Crystals of space group P4mm: band gaps

SIESTA calculations at the RPBE level were carried out for 7 crystals of space group P4mm, and the resulting band gaps are tabulated below. Prior to these calculations, all structures were relaxed using PBE+D3(BJ). Mean atomic masses are obtained from the formulas alone and were not calculated.

\begin{tabular}{lrr}
\hline
crystal & mean atomic mass (u) & band gap (eV) \\
\hline
Li2Be2TeC & 28.6 & 0.00 \\
CuSnO2 & 53.6 & 0.00 \\
CdSnO2 & 65.8 & 0.56 \\
Li2Be2SeC & 20.5 & 1.18 \\
Li2Be2CS & 12.7 & 1.50 \\
MgSnO2 & 43.8 & 1.53 \\
ZnSnO2 & 54.0 & 1.53 \\
\hline
\end{tabular}

The band gap and the mean atomic mass do not appear to be related in any clear way here.